**A table of substitution energy and change in volume per atom for point defects in crystals that contain strontium**

Each of the 11 point defects in crystals that contain strontium in this table has its substitution energy and change in volume per atom from a SevenNet-l3i5 calculation run in SevenNet.

| crystal | crystal structure | defect | substitution energy (eV) | change in volume (%) |
|---|---|---|---|---|
| Sr2HfSnO6 | C2/m | Al-doped, cell of 40 atoms | −1.787 | −1.9 |
| SrCuSb | P6_3/mmc | Se-doped, cell of 24 atoms | −0.772 | −0.8 |
| SrNbRu2Si2 | P4mm | Ti-doped, cell of 24 atoms | −0.603 | 0.6 |
| SrAl2Si2 | P-3m1 | Ga-doped, cell of 30 atoms | 0.294 | 0.7 |
| Sr2HfTiO6 | I4/m | K-doped, cell of 30 atoms | 4.009 | 0.8 |
| Sr2PdO3 | Immm | F-doped, cell of 30 atoms | −1.507 | 1.0 |
| BaSrCa2N2Cl2 | R3m | Se-doped, cell of 32 atoms | 1.107 | 1.3 |
| Sr3ZrTi2O9 | P-3m1 | Nb-doped, cell of 45 atoms | 1.552 | 1.4 |
| Sr2ZrTiO6 | I4/m | Y-doped, cell of 40 atoms | 1.900 | 1.6 |
| SrHfO3 | I4/mcm | Bi-doped, cell of 40 atoms | 8.654 | 2.2 |
| SrMg2FeH8 | P-3m1 | Bi-doped, cell of 36 atoms | 2.261 | 4.9 |

- At the top stands Bi-doped SrHfO3, whose substitution energy of 8.654 eV is the highest in the table. At the other end lies Al-doped Sr2HfSnO6, at −1.787 eV.
- Sorting the table by change in volume per atom reveals a broad trend: crystals with a larger change in volume per atom mostly have a higher substitution energy too.
- One pair that goes against it is Nb-doped Sr3ZrTi2O9 and K-doped Sr2HfTiO6. Although Nb-doped Sr3ZrTi2O9 has the larger change in volume per atom, 1.4 % compared with 0.8 %, its substitution energy of 1.552 eV is lower than the 4.009 eV of K-doped Sr2HfTiO6.

The defect energies are for neutral defects, with atoms exchanged with the pure elements.